Below you will find 11 crystals of three elements with their shear modulus, elastic constant C33 and elastic constant C13, all of them computed with EAM in LAMMPS 22 Jul 2025.

| crystal | structure | shear modulus (GPa) | C33 (GPa) | C13 (GPa) |
|---|---|---|---|---|
| Fe2CoPt5 | P4/mmm | 71 | 299.4 | 221 |
| CoNi2Pd | R3m | 60 | 279.1 | 103 |
| FeCoPd | P3m1 | 53 | 275.1 | 106 |
| NiCu6Pt | P-6m2 | 57 | 254.7 | 76 |
| Fe2Pd9Pt | P4/mmm | 60 | 242.0 | 176 |
| Fe5Co4Pd | P4/m | 67 | 221.8 | 168 |
| Co3Ni3Cu2 | P-4m2 | 72 | 218.9 | 141 |
| NiCu2Ag | R3m | 28 | 208.4 | 86 |
| Ti2NiW | P4/mmm | 65 | 188.9 | 140 |
| MgZr2Ti | P4/mmm | 33 | 124.6 | 87 |
| Ti7Al4Ag3 | P4mm | 25 | 88.2 | 68 |

Co3Ni3Cu2 has the highest shear modulus in the table, 72 GPa, and Ti7Al4Ag3 the lowest, 25 GPa. On the whole, the shear modulus tends to be higher where the elastic constant C13 is higher.

Fe2Pd9Pt and Co3Ni3Cu2 go against this. The elastic constant C13 of Fe2Pd9Pt is higher (176 GPa against 141 GPa), but its shear modulus is lower than that of Co3Ni3Cu2 (60 GPa against 72 GPa). Taking the 5 crystals that contain cobalt on their own, their shear modulus averages 65 GPa, against 45 GPa for the rest.